### Computed mean nearest-neighbour distance and density for a set of crystals that contain gallium

The table below summarises the mean nearest-neighbour distance and density of 7 crystals that contain gallium. All values were obtained from SCAN calculations performed in VASP.

```
crystal      structure  mean nearest-neighbour distance (Å)  density (g/cm³)
GaIn5As3P3          Cm                               2.5211            5.135
Ga2SbAs         Pmn2_1                               2.4972            5.450
Ga3SbAs2          P3m1                               2.4816            5.388
AlGa3In2As6       P31m                               2.4768            5.172
GaInAsP         Pmn2_1                               2.4505            5.030
Ga2AsP           P-4m2                               2.3936            4.745
YAl6GaN8          C2/m                               1.9857            4.812
```

On the whole, the data show a positive tendency, with a higher density mostly found alongside a larger mean nearest-neighbour distance. One exception is GaIn5As3P3 relative to Ga3SbAs2. The mean nearest-neighbour distance is 2.5211 Å for GaIn5As3P3 and 2.4816 Å for Ga3SbAs2, but the density of GaIn5As3P3, 5.135 g/cm³, is lower than the 5.388 g/cm³ of Ga3SbAs2. Ga2SbAs shows the highest density of the set (5.450 g/cm³). At the other end lies Ga2AsP, with 4.745 g/cm³. Averaged over the 3 crystals that contain phosphorus, the density is 4.970 g/cm³. For the other crystals the mean is 5.205 g/cm³.